Calculated formation energy, minimum direct gap and mean nearest-neighbour distance for crystals that contain oxygen

For this part of the report, 10 crystals that contain oxygen were calculated with r2SCAN+rVV10 in the unnamed plane-wave code, and their formation energy, minimum direct gap and mean nearest-neighbour distance are given in the table.

<table>
<tr><th>crystal</th><th>formation energy (eV/atom)</th><th>minimum direct gap (eV)</th><th>mean nearest-neighbour distance (Å)</th></tr>
<tr><td>NbPb2BiO6 (Pmm2)</td><td>-1.813</td><td>1.8</td><td>2.0772</td></tr>
<tr><td>SrGeO3 (R32)</td><td>-2.212</td><td>2.3</td><td>2.0190</td></tr>
<tr><td>Li2TiWO6 (P4/m)</td><td>-2.601</td><td>2.3</td><td>1.9808</td></tr>
<tr><td>Ba3SrO4 (Pm-3m)</td><td>-2.848</td><td>2.4</td><td>2.7188</td></tr>
<tr><td>HfTiO4 (Pmmn)</td><td>-3.503</td><td>2.7</td><td>1.9729</td></tr>
<tr><td>KZr2BiO6 (I-42m)</td><td>-2.843</td><td>2.9</td><td>2.1923</td></tr>
<tr><td>HfSiSn2O8 (P2)</td><td>-2.573</td><td>3.3</td><td>1.8923</td></tr>
<tr><td>LiNbO3 (R-3)</td><td>-2.800</td><td>4.4</td><td>1.9315</td></tr>
<tr><td>ZrO2 (Pca2_1)</td><td>-3.797</td><td>4.5</td><td>2.0663</td></tr>
<tr><td>TiSiO4 (P6_3mc)</td><td>-3.094</td><td>4.6</td><td>1.6461</td></tr>
</table>

Of all the crystals in the table, TiSiO4 had the largest minimum direct gap (4.6 eV), and NbPb2BiO6 had the smallest minimum direct gap (1.8 eV). Crystals with a higher formation energy tended to have a smaller minimum direct gap. This did not hold for HfSiSn2O8 and Ba3SrO4. The formation energy of HfSiSn2O8 was higher, -2.573 eV/atom against -2.848 eV/atom, yet its minimum direct gap was larger, 3.3 eV against 2.4 eV.